Elastic constant C33, formation energy and shear modulus for a set of crystals that contain magnesium

For 8 crystals that contain magnesium, the elastic constant C33, formation energy and shear modulus were calculated with WC, using SIESTA, and are collected in the table below.

| crystal | C33 (GPa) | formation energy (eV/atom) | shear modulus (GPa) |
|---|---|---|---|
| MgHgPb2As4 (I-4) | 60 | 0.005 | 16.17 |
| MgHgSn2As4 (I-4) | 70 | -0.153 | 20.56 |
| LuMg2 (P6_3/mmc) | 88 | 0.042 | 12.53 |
| Mg3SeO2 (P-3m1) | 176 | -2.024 | 49.84 |
| Mg3SO2 (P-3m1) | 241 | -2.202 | 78.62 |
| MgPbN2 (R-3m) | 260 | -0.030 | 96.22 |
| Mg3BN3 (P4/mmm) | 268 | -1.041 | 52.92 |
| Mg3ZnO4 (R-3m) | 337 | -2.634 | 111.53 |

With 0.042 eV/atom, the formation energy of LuMg2 is the highest in the table. The formation energy of Mg3ZnO4, -2.634 eV/atom, is the lowest. The shear modulus mostly runs against the formation energy: crystals with a higher formation energy generally show a lower shear modulus. An exception can be seen in MgPbN2 and Mg3SeO2. With a formation energy of -0.030 eV/atom against -2.024 eV/atom, MgPbN2 has the higher formation energy, and still its shear modulus is higher: 96.22 GPa against 49.84 GPa for Mg3SeO2.